For this table I ran SIESTA with WC on 13 crystals of three elements and took their elastic constant C13 and transverse speed of sound from the output. The mean atomic mass I list is simply worked out from the formula of each crystal.

| crystal | structure | C13 (GPa) | mean atomic mass (u) | transverse speed of sound (km/s) |
|---|---|---|---|---|
| ScAlO3 | R-3 | 121 | 24 | 5.03 |
| KTiS2 | P-3m1 | 39 | 38 | 3.54 |
| CaMg2As2 | P-3m1 | 28 | 48 | 3.33 |
| ZnSnS2 | R-3m | 65 | 62 | 2.36 |
| Na4HgAs2 | R-3m | 9 | 63 | 1.73 |
| InAgSe2 | R-3m | 60 | 95 | 1.87 |
| GaCuTe2 | I-42d | 45 | 97 | 2.09 |
| ZnSnSb2 | I-42d | 37 | 107 | 2.02 |
| BaAu2O2 | I4_1/amd | 71 | 113 | 1.33 |
| Hg3TeS2 | I-4m2 | 53 | 132 | 1.35 |
| BaAu2Se2 | I4/mmm | 56 | 138 | 1.39 |
| Pb3Te2S | P-3m1 | 40 | 151 | 1.88 |
| CdPb2Te3 | P-3m1 | 38 | 152 | 1.58 |

I looked for a trend between elastic constant C13 and mean atomic mass, but the values look scattered.